The table lists the density of states near the Fermi level and formation energy of 8 crystals of space group I4/m, which we calculate with PBEsol in GPAW. The column for the mean atomic mass follows from each formula and needs no calculation.

```
crystal    DOS within 0.2 eV of the Fermi level (states/eV per atom)  mean atomic mass (u)  formation energy (eV/atom)
Sr2TiRuO6                                                        0.3                 42.02                     -2.5770
AlCu4                                                            0.3                 56.23                     -0.1604
TaNb4N5                                                          0.4                 62.26                     -1.2014
Sn4S5                                                            0.4                 70.57                     -0.4284
VW4N5                                                            0.5                 85.63                     -0.2801
Fe4Co                                                            0.8                 56.46                     -0.0099
Ni4W                                                             0.9                 83.72                     -0.1321
Fe4Ni                                                            1.1                 56.41                      0.0402
```

The formation energy spans from -2.5770 eV/atom for Sr2TiRuO6 to 0.0402 eV/atom for Fe4Ni. The density of states near the Fermi level and the formation energy tend to move together: where the density of states near the Fermi level is higher, the formation energy is usually higher too. A case that does not fit is the comparison of TaNb4N5 (density of states near the Fermi level 0.4 states/eV per atom, formation energy -1.2014 eV/atom) with AlCu4 (density of states near the Fermi level 0.3 states/eV per atom, formation energy -0.1604 eV/atom), where the higher density of states near the Fermi level is accompanied by a lower formation energy.